Calculated volume per atom and density for crystals that contain oxygen

We calculated the volume per atom and density of 11 crystals that contain oxygen with rigid-ion Morse in LAMMPS, and the table collects the results.

| crystal | structure | volume per atom (Å³) | density (g/cm³) |
|---|---|---|---|
| ZrTiSi2O8 | P321 | 20.0 | 2.237 |
| Ba2SrZr3O9 | P-3m1 | 14.6 | 5.896 |
| Ca5ZnO6 | P2/m | 12.9 | 3.881 |
| TiSn2O6 | C2 | 12.6 | 5.587 |
| MgZn2O3 | Cc | 11.8 | 4.759 |
| MgZn3O4 | I-42m | 11.8 | 5.016 |
| Ti2Sn3O10 | P4_2/mnm | 11.3 | 5.971 |
| ZrTiSn2O8 | I-4 | 11.2 | 6.232 |
| ZrGe3O8 | Pmmm | 10.3 | 5.874 |
| Si3SnO8 | Pmm2 | 9.2 | 4.955 |
| Al2O3 | R3m | 8.8 | 3.854 |

- Among these crystals, Al2O3 has the smallest volume per atom, 8.8 Å³, while that of ZrTiSi2O8 is largest, 20.0 Å³.
- In this table, the density and the volume per atom show no clear relation.
- Two quantities fix the density: the mean atomic mass and the volume per atom. Their ratio, with mass in u and volume in Å³, becomes g/cm³ after multiplication by 1.6605.
- Of the crystals listed, 4 contain zirconium. Their mean volume per atom is 14.0 Å³, compared with 11.2 Å³ for the others.